The outward shift of the neighbours, density of states near the Fermi level and maximum shift of a host atom given below for 12 hafnium vacancies come from calculations with PBEsol in the unnamed plane-wave code.

```
crystal	crystal structure	defect	mean outward shift of neighbours (Å)	DOS within 0.4 eV of the Fermi level (states/eV per atom)	max. shift of a host atom (Å)
Hf3CN2	Immm	Hf vacancy (site 2 of 2), cell of 29 atoms	0.10	0.207	0.124
Zr3HfCN3	Pmmm	Hf vacancy, cell of 31 atoms	0.11	0.232	0.128
Zr2Hf3N5	R-3m	Hf vacancy (site 1 of 2), cell of 39 atoms	0.10	0.280	0.103
Hf2CN	P-3m1	Hf vacancy, cell of 35 atoms	0.11	0.301	0.134
ZrHfN2	P4/mmm	Hf vacancy, +1% biaxial strain in the (001) plane, cell of 31 atoms	0.08	0.302	0.082
HfTaN2	Amm2	Hf vacancy (site 1 of 2), cell of 35 atoms	0.07	0.317	0.083
HfTiGa4	I-4m2	Hf vacancy, cell of 23 atoms	-0.07	0.384	0.158
HfMoN2	P-6m2	Hf vacancy, cell of 35 atoms	0.06	0.500	0.071
HfTiIr2Si4	Pm	Hf vacancy, cell of 31 atoms	-0.13	0.508	0.316
Hf3Ge2	P4/mbm	Hf vacancy (6-fold site), cell of 29 atoms	-0.07	0.644	0.153
ZrHf3	Pmm2	Hf vacancy (site 3 of 3), cell of 31 atoms	-0.02	0.950	0.062
Zr4Hf	P-6m2	Hf vacancy, cell of 39 atoms	-0.04	1.109	0.151
```

- The Hf vacancy in Zr4Hf stands out with the highest density of states near the Fermi level, 1.109 states/eV per atom, whereas the lowest value, 0.207 states/eV per atom, is found for the Hf vacancy in Hf3CN2.
- There is a general tendency for the outward shift of the neighbours to be smaller where the density of states near the Fermi level is higher.
- The Hf vacancy in Zr4Hf and the Hf vacancy in HfTiIr2Si4 run against this tendency. Although the density of states near the Fermi level of the Hf vacancy in Zr4Hf is higher, 1.109 states/eV per atom as against 0.508 states/eV per atom, its outward shift of the neighbours (-0.04 Å) is larger than that of the Hf vacancy in HfTiIr2Si4 (-0.13 Å).
- A further case is the Hf vacancy in ZrHf3 compared with the Hf vacancy in HfTiGa4: the density of states near the Fermi level of the Hf vacancy in ZrHf3 is higher (0.950 states/eV per atom against 0.384 states/eV per atom), and still its outward shift of the neighbours of -0.02 Å is larger than the -0.07 Å found for the Hf vacancy in HfTiGa4.